# Ionisation energy, electron affinity and minimum direct gap in films that contain oxygen from calculations

I calculated the ionisation energy, electron affinity and minimum direct gap of 18 films that contain oxygen with r2SCAN. The program used was VASP. The results are collected in the table. The crystal structures had been relaxed with PBEsol before these calculations.

```
crystal         crystal structure    film  ionisation energy (eV)  electron affinity (eV)  minimum direct gap (eV)
Al2O3(0001)                P3_121   8.3 Å                     7.3                    3.12                     4.30
NbGaO4(100)                  C2/m   6.0 Å                     7.9                    3.81                     4.14
ZrSiO4(100)                 I-4m2   7.4 Å                     6.1                    2.34                     4.02
TiO2(10-11)                P3_121   7.8 Å                     8.3                    4.42                     3.97
ZrHfO4(010)                  Pmmn   8.9 Å                     5.3                    1.77                     3.61
La3YO6(010)                    Cm   7.7 Å                     4.3                    0.93                     3.38
Ta2O5(110)                   Cmmm  11.1 Å                     6.8                    3.98                     3.26
TiZnO3(10-11)                 R-3   8.4 Å                     7.0                    3.83                     3.15
WO3(100)                   P4/ncc   5.3 Å                     8.8                    5.88                     2.93
AlBiO3(11-20)                 R3c   8.0 Å                     5.9                    3.44                     2.56
HfTiO4(100)                  C2/m  10.0 Å                     6.3                    3.90                     2.52
LiGaO2(001)              I4_1/amd   6.4 Å                     5.9                    3.97                     2.49
Bi2SeO2(100)               I4/mmm   7.7 Å                     5.0                    3.30                     1.89
In2O3(001)                   C2/c   7.9 Å                     6.6                    4.73                     1.86
GaInO3(10-11)                 R-3   8.6 Å                     6.7                    4.97                     1.74
LaNbSi2O8(100)              I-4m2   3.4 Å                     7.0                    5.35                     1.63
GeO2(001)                  rutile  11.6 Å                     7.3                    6.04                     1.27
Rh2O3(0001)                  R-3c   9.2 Å                     5.2                    4.45                     0.72
```

The table spans values of the minimum direct gap from 0.72 eV to 4.30 eV. The top value is found for Al2O3(0001). The bottom value is found for Rh2O3(0001). The columns for electron affinity and minimum direct gap show a trend. The minimum direct gap mostly decreases as the electron affinity increases. The trend does not hold for TiO2(10-11) and Bi2SeO2(100). TiO2(10-11) has an electron affinity of 4.42 eV, while Bi2SeO2(100) has 3.30 eV. However, TiO2(10-11) has a minimum direct gap of 3.97 eV, which is larger than the 1.89 eV of Bi2SeO2(100). TiO2(10-11) has an electron affinity of 4.42 eV, and Rh2O3(0001) has 4.45 eV. These are nearly the same. Their values of minimum direct gap, 3.97 eV and 0.72 eV, are clearly different.